Calculated formation energy and mean nearest-neighbour distance of crystals of two elements

The table that follows reports the formation energy and mean nearest-neighbour distance of 7 crystals of two elements, each calculated with SevenNet-l3i5 in SevenNet.

| crystal | structure | formation energy (eV/atom) | mean nearest-neighbour distance (Å) |
|---|---|---|---|
| CoRu | P3m1 | 0.1094 | 2.54 |
| MnNi3 | Cu3Au type | -0.1007 | 2.52 |
| PtSn2 | P31m | -0.3556 | 2.74 |
| MnSi | P2_13 | -0.5015 | 2.29 |
| RuS2 | Pa-3 | -0.5441 | 2.26 |
| SbO2 | I4_1/amd | -1.1897 | 2.15 |
| SnO2 | I4/m | -1.5712 | 2.08 |

- The formation energy ranges from -1.5712 eV/atom for SnO2 up to 0.1094 eV/atom for CoRu.
- As a rule, though not without exceptions, a higher formation energy goes along with a larger mean nearest-neighbour distance in this set.
- Compare CoRu with PtSn2. The formation energy is higher for CoRu (0.1094 eV/atom against -0.3556 eV/atom), but the mean nearest-neighbour distance of CoRu is smaller (2.54 Å against 2.74 Å).